### Calculated density of states near the Fermi level and work function of films with (10-10) faces

Here we give the density of states near the Fermi level and work function of 14 films with (10-10) faces. The values come from LDA calculations in VASP 6.6.1.

| crystal | crystal structure | film | DOS within 0.2 eV of the Fermi level (states/eV per atom) | work function (eV) |
|---|---|---|---|---|
| BaMg2(10-10) | P6_3/mmc | 16.8 Å | 0.9 | 2.62 |
| ZrN(10-10) | NiAs type | 8.2 Å | 0.4 | 3.60 |
| Ba2TiNbS6(10-10) | P-3m1 | 17.3 Å | 0.1 | 3.93 |
| Nb2GaC(10-10) | P6_3/mmc | 8.0 Å | 0.7 | 4.44 |
| TaN(10-10) | P-62m | 11.9 Å | 0.3 | 4.61 |
| CoSn(10-10) | P6/mmm | 6.0 Å | 1.0 | 4.63 |
| CoAgSb2(10-10) | P-3m1 | 13.9 Å | 0.6 | 4.74 |
| PdSb(10-10) | NiAs type | 10.5 Å | 0.6 | 4.79 |
| Ru(10-10) | hcp | 9.3 Å | 1.3 | 5.09 |
| NiSe(10-10) | NiAs type | 6.3 Å | 0.7 | 5.19 |
| NiCu(10-10) | R-3m | 3.5 Å | 1.4 | 5.23 |
| NiPd(10-10) | R-3m | 6.1 Å | 1.7 | 5.35 |
| CoPd(10-10) | P-3m1 | 6.8 Å | 1.2 | 5.39 |
| PtIr(10-10) | R-3m | 6.3 Å | 1.4 | 5.89 |

NiPd(10-10) has the highest density of states near the Fermi level in the table, 1.7 states/eV per atom. Ba2TiNbS6(10-10) has the lowest, 0.1 states/eV per atom. The table shows a trend. When the density of states near the Fermi level is higher, the work function is mostly larger too.

Among the departures from this tendency is BaMg2(10-10). Its density of states near the Fermi level of 0.9 states/eV per atom exceeds the 0.3 states/eV per atom of TaN(10-10), whereas its work function (2.62 eV) is smaller than the 4.61 eV found for TaN(10-10). CoSn(10-10) and NiSe(10-10) also break the trend. The density of states near the Fermi level of CoSn(10-10) is higher, at 1.0 states/eV per atom against 0.7 states/eV per atom. But the work function of CoSn(10-10) is smaller, at 4.63 eV against 5.19 eV. The mean density of states near the Fermi level is 1.3 states/eV per atom for the 3 crystals that contain nickel, and 0.8 states/eV per atom for the rest.